We calculated the gap between filled and empty levels and maximum atomic spin moment of 10 point defects in crystals that contain bromine with HSEsol, using VASP 6.6.1. The values are collected below. The crystal structures were relaxed beforehand with PBE.

```
crystal,crystal structure,defect,gap between filled and empty levels (eV),max. spin moment of an atom (μB)
RbBr,Immm,"Ca-doped, +3% biaxial strain in the (110) plane, cell of 32 atoms",0.000,0.02
ZnSnBr6,–,"Al-doped, sheet, cell of 32 atoms",0.350,0.11
MoBr2O2,–,"25% Cl, sheet",1.000,0.76
Zr2BrN2Cl,–,"V-doped, sheet, cell of 24 atoms",2.142,1.00
CuHgSBr,Pmma,12.5% Se,0.294,0.23
Li6BrClO2,P4/mmm,"Li vacancy (2-fold site), cell of 29 atoms",0.272,0.36
CsK3Br4,Im-3m,25% Se,0.792,0.51
BiBr3,–,"12.5% Ti, sheet",2.488,0.93
InBr,Cmcm,"Cd-doped, cell of 24 atoms",0.575,0.24
Cs3Sb2Br9,P-3m1,25% Mg,0.051,0.11
```

BiBr3 with 12.5% Ti has the largest gap between filled and empty levels, at 2.488 eV. Ca-doped RbBr has the smallest, at 0.000 eV. The maximum atomic spin moment mostly follows the gap between filled and empty levels. A crystal whose gap between filled and empty levels is larger usually also has a larger maximum atomic spin moment. Al-doped ZnSnBr6 and the Li vacancy in Li6BrClO2 break the pattern. Al-doped ZnSnBr6 has the larger gap between filled and empty levels, 0.350 eV to 0.272 eV, but its maximum atomic spin moment is smaller, 0.11 μB to 0.36 μB.